### Calculated density and volume per atom for crystals that contain carbon

The table below gives the density and volume per atom of 16 crystals that contain carbon, calculated with PBEsol in the unnamed plane-wave code. The mean atomic mass listed here requires no calculation beyond averaging the atomic masses in the formula.

```
crystal	structure	density (g/cm³)	volume per atom (Å³)	mean atomic mass (u)
InCo3C	Pm-3m	9.34	10.80	60.7
TaBC2	P6_3mc	8.70	10.30	53.9
Nb3VCN3	P3m1	7.76	10.26	48.0
Zr3C2N	P6_3/mcm	6.96	12.39	52.0
In4CN2O	I-42m	6.74	15.88	64.4
GeSnC2	P-4m2	6.46	13.84	53.8
Mn3AlC	Pm-3m	6.38	10.61	40.8
SiGe4Sn4C	Imm2	5.61	23.82	80.5
Ti2CN	P4/nmm	5.27	9.59	30.4
Ti3SiCN3	P4mm	5.13	9.13	28.2
Si3GeSnC3	R3m	4.68	13.83	39.0
Ti2AlC	R-3m	4.09	13.69	33.7
Si5GeSnC	Cm	3.78	18.86	43.0
In2C3N6	R-3c	3.74	14.12	31.8
Si2C	P3m1	2.99	12.61	22.7
LiC6	P6/mmm	2.23	8.39	11.3
```

The density and the mean atomic mass broadly rise together: entries whose density is higher mostly have a mean atomic mass that is higher too. An exception is Nb3VCN3 compared with SiGe4Sn4C: although the density of Nb3VCN3 is higher (7.76 g/cm³ against 5.61 g/cm³), its mean atomic mass is lower (48.0 u against 80.5 u). Although its atoms are heavier, SiGe4Sn4C is the less dense of the two because they take up more room, 23.82 Å³ per atom against 10.26 Å³ for Nb3VCN3.